Ionisation energy, minimum direct gap and electron affinity of films that contain sodium

For 10 films that contain sodium, the ionisation energy, minimum direct gap and electron affinity given here were computed with LDA, using CP2K 2026.2.

```
crystal,crystal structure,film,ionisation energy (eV),minimum direct gap (eV),electron affinity (eV)
NaAsHF5(001),–,"8 Å, H at the surface",8.076,5.6,2.53
NaAsF6(001),–,"8 Å, F at the surface",9.885,5.2,4.69
NaAsClF5(001),–,"8 Å, Cl at the surface",8.060,3.5,4.59
NaAsBrF5(001),–,"8 Å, Br at the surface",7.427,2.8,4.67
Na2Te(111),antifluorite,8.2 Å,4.464,2.2,2.30
Na2Se(110),antifluorite,14.5 Å,4.809,2.0,2.94
NaNO2(010),Imm2,10.8 Å,6.438,2.0,4.51
NaSbO2(001),C2/c,8.7 Å,4.800,1.8,3.19
NaBiS2(11-20),R-3m,8.0 Å,4.757,1.7,3.20
NaYAsBr(11-20),R3m,8.2 Å,4.424,1.5,2.94
```

Sorting the table by minimum direct gap shows the ionisation energy changing in the same direction in most cases, if not in all. Among the crystals that break the pattern are Na2Te(111) and NaSbO2(001), where a larger minimum direct gap for Na2Te(111) (2.2 eV against 1.8 eV) goes with a lower ionisation energy (4.464 eV against 4.800 eV). The highest ionisation energy in the set belongs to NaAsF6(001) (9.885 eV), and the lowest belongs to NaYAsBr(11-20) (4.424 eV). Averaged over the 4 crystals that contain fluorine, the ionisation energy is 8.362 eV, against 4.949 eV for the rest.